Results for films with (100) faces that contain arsenic: mean nearest-neighbour distance and surface energy

For 7 films with (100) faces that contain arsenic, the mean nearest-neighbour distance and surface energy were calculated with MACE-MPA-0 using MACE 0.3.16. The results are tabulated below.

| crystal | crystal structure | film | mean nearest-neighbour distance (Å) | surface energy (J/m²) |
|---|---|---|---|---|
| In5SbAs4(100) | I-4m2 | 4.4 Å | 2.6431 | 0.38 |
| Nb2As3P(100) | C2/m | 9.2 Å | 2.6171 | 0.94 |
| KFeNiAs2(100) | I-4m2 | 7.6 Å | 2.5198 | 0.69 |
| AlGa4As4P(100) | I-4m2 | 6.0 Å | 2.4225 | 0.61 |
| Al4InAs2P3(100) | Imm2 | 6.0 Å | 2.3878 | 0.69 |
| FeAs2(100) | Pnnm | 10.5 Å | 2.3060 | 1.81 |
| RuAsN(100) | Pmn2_1 | 8.5 Å | 1.9466 | 0.55 |

In this set, the mean nearest-neighbour distance did not follow the surface energy in any clear way.